**Computed values of lattice parameter a, formation energy and density for crystals of space group I4/mcm that contain platinum**

My calculations with PBEsol in VASP 6.6.1 gave the lattice parameter a, formation energy and density of the 7 crystals of space group I4/mcm that contain platinum shown in the table. I added the mean atomic mass for comparison. It is taken from the formula and is not an output of the calculations.

```
crystal,mean atomic mass (u),a (Å),formation energy (eV/atom),density (g/cm³)
AlPt3,153.06,5.455,-0.715,17.5
GaPt3,163.74,5.472,-0.464,18.4
Pt3Ge,164.47,5.494,-0.338,18.2
CuPt2,151.24,6.077,0.104,17.9
Al5Pt,55.00,6.345,-0.438,5.5
In2Pt,141.57,6.622,-0.413,11.7
Y5Pt2Bi,130.46,7.736,-0.940,8.6
```

There is a rough trend in the table. The crystals with a larger lattice parameter a usually have a lower mean atomic mass. An example that breaks the pattern is Pt3Ge compared with AlPt3. Its lattice parameter a (5.494 Å) is larger than that of AlPt3 (5.455 Å), and still its mean atomic mass (164.47 u) is higher than the 153.06 u of AlPt3. I found the largest lattice parameter a for Y5Pt2Bi, at 7.736 Å, while the smallest belongs to AlPt3, at 5.455 Å.